### Computed maximum zone-centre phonon frequency without LO shift, formation energy and bulk modulus of crystals that contain niobium

Collected below are the maximum zone-centre phonon frequency without LO shift, formation energy and bulk modulus of 10 crystals that contain niobium, obtained from rev-vdW-DF2 calculations carried out with CP2K. The mean atomic mass is not a calculated result. It follows directly from the chemical formula.

| crystal | max. phonon at Γ, no LO shift (cm⁻¹) | formation energy (eV/atom) | mean atomic mass (u) | bulk modulus (GPa) |
|---|---|---|---|---|
| TaNbN (P4/nmm) | 580 | −0.91 | 95.95 | 263.4 |
| TaNbW2 (F-43m) | 235 | −0.07 | 160.38 | 248.1 |
| Ta3Nb (Fm-3m) | 187 | 0.01 | 158.94 | 191.1 |
| NbAs (I4_1md) | 262 | −0.64 | 83.91 | 161.0 |
| TaNbS4 (P-6m2) | 399 | −1.30 | 67.02 | 59.0 |
| ScNbN2Cl2 (P-6m2) | 686 | −1.15 | 39.46 | 57.4 |
| NbMoS4 (Cm) | 388 | −1.14 | 52.85 | 57.2 |
| ScNbBr2N2 (P-6m2) | 714 | −0.96 | 54.28 | 56.6 |
| NbS2 (CdI2 type) | 393 | −1.18 | 52.34 | 49.9 |
| HfNbS4 (P2/m) | 350 | −1.47 | 66.61 | 46.6 |

A higher mean atomic mass generally goes along with a higher bulk modulus in this table. Counter to this trend, the mean atomic mass of HfNbS4 (66.61 u) is higher than that of ScNbN2Cl2 (39.46 u), and yet the bulk modulus of HfNbS4 (46.6 GPa) is lower than that of ScNbN2Cl2 (57.4 GPa). The 4 crystals that contain tantalum have a mean bulk modulus of 190.4 GPa, compared with 71.5 GPa for the rest.